Calculated minimum direct gaps for crystals that contain oxygen

Calculations with rSCAN in GPAW provide the minimum direct gaps of 20 crystals that contain oxygen, which are given in the table below. The calculations use structures that had previously been relaxed with r2SCAN. The mean atomic mass is not a result of the calculations. It follows directly from the chemical formula.

| crystal | structure | minimum direct gap (eV) | mean atomic mass (u) |
|---|---|---|---|
| ScZn4AlO7 | P6_3/mmc | 2.41 | 34.27 |
| SnO2 | C222_1 | 2.80 | 50.24 |
| ZrHfSn2O6 | P4mm | 2.39 | 60.31 |
| WSnO5 | Pm | 1.25 | 54.65 |
| CeO2 | fluorite | 2.25 | 57.37 |
| SrAgCO3F | P-6m2 | 2.31 | 39.21 |
| Ca3ZnO4 | P-6m2 | 2.79 | 31.20 |
| BaCaZrHfO6 | F-43m | 3.96 | 54.31 |
| SrBi2O6 | P-31m | 2.03 | 66.84 |
| LuAl2GaO6 | R3 | 4.80 | 39.47 |
| Al2CO | I-42d | 2.76 | 20.49 |
| RbSrCO3F | P-6m2 | 4.76 | 36.01 |
| BaTiO3 | Amm2 | 3.10 | 46.64 |
| Ba2In2O5 | Ima2 | 1.36 | 64.92 |
| Ba3SrZr2O8 | Amm2 | 3.71 | 57.86 |
| ZrSi3O8 | Fmm2 | 5.42 | 25.29 |
| Cu2O | Pn-3m | 0.76 | 47.70 |
| AlCuMo2O8 | P2 | 0.71 | 34.20 |
| Sr2ZrHfO6 | P4mm | 4.16 | 54.09 |
| Ta3SbN4O4 | Cm | 2.81 | 65.39 |

The largest minimum direct gap is found for ZrSi3O8 and the smallest for AlCuMo2O8. The mean atomic mass does not follow the minimum direct gap in any evident way here. The 5 crystals that contain zirconium have a mean minimum direct gap of 3.93 eV, while the others have one of 2.46 eV.